**Computed density of states near the Fermi level and surface energy for films with (001) faces**

Listed below are the density of states near the Fermi level and surface energy of 13 films with (001) faces, as calculated with r2SCAN using VASP 6.6.1.

```
crystal        crystal structure    film  DOS within 0.2 eV of the Fermi level (states/eV per atom)  surface energy (J/m²)
TiIrSi2(001)              P2_1/m   6.0 Å                                                        0.8                    2.0
NiPdSiGe(001)               P2_1   5.6 Å                                                        0.4                    0.9
V3Cu2(001)                I4/mmm  20.6 Å                                                        0.8                    2.2
HfNi2Si(001)                Pmma  12.1 Å                                                        0.7                    2.7
Al(001)                      fcc   4.0 Å                                                        0.5                    1.1
NiAuSn(001)               I4/mmm  12.5 Å                                                        0.7                    0.7
MgCu4P2(001)            P4_2/mnm   5.6 Å                                                        0.3                    1.0
Cu(001)                      fcc   8.9 Å                                                        0.3                    1.7
ThB12(001)                 Fm-3m  11.3 Å                                                        0.3                    3.6
Zr(001)                      fcc  11.2 Å                                                        1.7                    1.5
Al2CoNi(001)                P2_1  18.3 Å                                                        0.7                    2.7
HfSi(001)                   Pnma  10.4 Å                                                        0.6                    2.5
BaPt4Si4(001)               I4/m   6.9 Å                                                        0.4                    1.1
```

The highest surface energy in the table is found for ThB12(001), at 3.6 J/m², and the lowest for NiAuSn(001), at 0.7 J/m². A systematic dependence of the surface energy on the density of states near the Fermi level cannot be identified from these data.